The table lists the surface energy, work function and density of states near the Fermi level of 9 films that contain zirconium, calculated with PBEsol in Quantum ESPRESSO 7.5.

| crystal | crystal structure | film | surface energy (J/m²) | work function (eV) | DOS within 0.2 eV of the Fermi level (states/eV per atom) |
|---|---|---|---|---|---|
| Zr2Pd(100) | I4/mmm | 6.6 Å | 2.08 | 3.484 | 1.05 |
| ZrHf4C5(100) | C2/m | 4.7 Å | 4.37 | 4.038 | 0.82 |
| CsZr2As2(100) | I4/mmm | 9.1 Å | 0.97 | 3.451 | 0.65 |
| ZrMoN2(11-20) | P-6m2 | 7.3 Å | 2.34 | 3.818 | 0.61 |
| ZrNbN2(11-20) | P-6m2 | 9.1 Å | 2.69 | 3.851 | 0.56 |
| ZrBeB(11-20) | P-6m2 | 5.1 Å | 3.18 | 3.944 | 0.51 |
| Zr2Hf3N5(010) | Immm | 6.8 Å | 1.65 | 2.220 | 0.41 |
| Zr2AlN3(001) | I4/mmm | 20.0 Å | 1.80 | 2.413 | 0.30 |
| ZrHf2CN2(110) | I4mm | 9.1 Å | 1.72 | 2.620 | 0.20 |

- The work function is largest for ZrHf4C5(100), at 4.038 eV, and smallest for Zr2Hf3N5(010), at 2.220 eV.
- The table shows a tendency for the work function to rise with the surface energy.
- Contrary to this tendency, the work function of Zr2AlN3(001) (2.413 eV) is smaller than that of CsZr2As2(100) (3.451 eV), even though the surface energy of Zr2AlN3(001) (1.80 J/m²) is higher than that of CsZr2As2(100) (0.97 J/m²).